Table of band gap and volume per atom for crystals that contain lutetium

This table contains calculated values of band gap and volume per atom for 8 crystals that contain lutetium. The calculations used vdW-DF-C09 and were carried out in SIESTA 5.4.2. The mean atomic mass is not a calculated result. It follows directly from the chemical formula.

```
crystal           structure  mean atomic mass (u)  band gap (eV)  volume per atom (Å³)
LuCuSn               P6_3mc                 119.1          0.000                  19.9
LuYGa2In4              Pmm2                 107.8          0.000                  22.0
LuVS6                    Pm                  52.3          0.000                  18.8
LuInAu2             Heusler                 170.9          0.000                  19.9
Lu2GaInO6             P-3m1                  63.0          0.992                  13.6
LuGaO3     cubic perovskite                  58.5          2.950                  10.9
LuNbO4                 C2/m                  55.3          3.141                  14.8
LuAlO3                  R3c                  50.0          5.106                  10.0
```

A larger volume per atom is mostly accompanied by a smaller band gap. LuNbO4 and Lu2GaInO6 deviate from this tendency. LuNbO4 has the larger volume per atom of the two (14.8 Å³ against 13.6 Å³), yet its band gap is larger than that of Lu2GaInO6 (3.141 eV against 0.992 eV). The 4 crystals that contain oxygen have a mean band gap of 3.047 eV. The others have a mean of 0.000 eV.